The following density, transverse speed of sound and elastic constant C44 values were obtained from unnamed-code calculations with PBE. The set comprised 11 crystals that contain oxygen.

| crystal | structure | density (g/cm³) | transverse speed of sound (km/s) | C44 (GPa) |
|---|---|---|---|---|
| Hf2SiGeO8 | I-4 | 7.861 | 3.44 | 72 |
| SrHfO3 | P4/mbm | 7.436 | 3.61 | 92 |
| KYHf2O6 | Fm-3m | 6.910 | 3.62 | 68 |
| BaSrGe2O6 | P4/mmm | 6.475 | 4.11 | 136 |
| NaTaO3 | R-3 | 6.272 | 2.48 | 24 |
| CaLaFe2O6 | Fm-3m | 5.760 | 3.88 | 91 |
| SrWO4 | I4_1/amd | 5.327 | 2.04 | 21 |
| Sr3MgNb2O9 | P-3m1 | 5.190 | 3.87 | 72 |
| Y2Si3N4O3 | P-42_1m | 4.216 | 4.64 | 75 |
| Be3CoO4 | I-42m | 3.835 | 5.12 | 133 |
| Sc4S3O3 | R32 | 3.341 | 3.74 | 51 |

As a rule, where the transverse speed of sound was higher, the elastic constant C44 was higher too. Sr3MgNb2O9 and SrHfO3 went against this trend. Sr3MgNb2O9 had the higher transverse speed of sound of the two (3.87 km/s against 3.61 km/s), yet its elastic constant C44 was lower: 72 GPa against 92 GPa. Of all entries, BaSrGe2O6 had the highest elastic constant C44 (136 GPa) and SrWO4 the lowest (21 GPa).

With PBE, calculated volumes were usually somewhat above measured ones, and densities correspondingly somewhat below.